The maximum gap near the Fermi level, distance to the site's neighbours and maximum atomic spin moment of 6 germanium-doped crystals were computed with PBEsol in VASP. The table collects the results.

| crystal | crystal structure | defect | max. gap near the Fermi level (eV) | mean distance to neighbours (Å) | max. spin moment of an atom (μB) |
|---|---|---|---|---|---|
| Al2O3 | C2/m | Ge-doped, cell of 30 atoms | 2.65 | 2.08 | 0.338 |
| ScAl3O6 | R3 | Ge-doped, cell of 40 atoms | 2.92 | 2.11 | 0.326 |
| YScAl4N6 | Cm | Ge-doped, cell of 36 atoms | 1.08 | 2.39 | 0.272 |
| CsRbLiInCl6 | F-43m | Ge-doped, cell of 40 atoms | 1.53 | 2.46 | 0.271 |
| BSb | – | Ge-doped, sheet, cell of 32 atoms | 0.46 | 2.64 | 0.095 |
| CdAs2O6 | P-31m | Ge-doped, cell of 27 atoms | 2.12 | 1.89 | 0.067 |

The distance to the site's neighbours tends to fall as the maximum gap near the Fermi level rises. The tendency does not hold for Ge-doped ScAl3O6 and Ge-doped CdAs2O6. Although the maximum gap near the Fermi level of Ge-doped ScAl3O6 is larger (2.92 eV against 2.12 eV), its distance to the site's neighbours is larger (2.11 Å against 1.89 Å). Crystals that contain oxygen (3 of them) have a mean distance to the site's neighbours of 2.03 Å, compared with 2.50 Å for the others.